For 11 films with (100) faces, the minimum direct gap, ionisation energy and electron affinity were calculated with optB88-vdW using CP2K, and the results are given below. Structural relaxation had been done earlier with PBEsol, and those structures were used as input.

| crystal | crystal structure | film | minimum direct gap (eV) | ionisation energy (eV) | electron affinity (eV) |
|---|---|---|---|---|---|
| Li2SnO3(100) | Cmc2_1 | 5.0 Å | 2.68 | 6.424 | 3.749 |
| Sr2ZnAsP(100) | Cmc2_1 | 4.2 Å | 0.25 | 3.050 | 2.803 |
| Al2InP3(100) | I-4m2 | 7.9 Å | 1.79 | 5.805 | 4.448 |
| Si2Ge(100) | C2/m | 5.8 Å, H-capped | 1.65 | 5.097 | 3.450 |
| ZrTiO4(100) | Pmn2_1 | 7.8 Å | 3.88 | 7.577 | 3.700 |
| Ga3SbAs2(100) | Imm2 | 4.1 Å | 1.54 | 5.040 | 3.775 |
| Zn5TeSe2S2(100) | Imm2 | 6.0 Å | 1.41 | 5.354 | 3.941 |
| ZnCd4Se3S2(100) | Imm2 | 8.3 Å | 1.65 | 5.922 | 4.274 |
| HfO2(100) | – | 7 Å, O at the surface | 3.80 | 6.054 | 2.313 |
| In5SbP4(100) | I-4m2 | 8.5 Å | 0.69 | 4.824 | 4.138 |
| CsScF4(100) | I-4m2 | 12.2 Å | 5.63 | 8.005 | 2.627 |

Crystals with a higher ionisation energy mostly had a larger minimum direct gap as well. Against this tendency, the minimum direct gap of Li2SnO3(100) (2.68 eV) was smaller than that of HfO2(100) (3.80 eV), even though its ionisation energy was higher (6.424 eV against 6.054 eV). The largest minimum direct gap was found for CsScF4(100), at 5.63 eV. The smallest minimum direct gap belonged to Sr2ZnAsP(100), at 0.25 eV. The mean minimum direct gap was 0.91 eV for the 3 crystals that contain phosphorus, and 2.78 eV for the rest.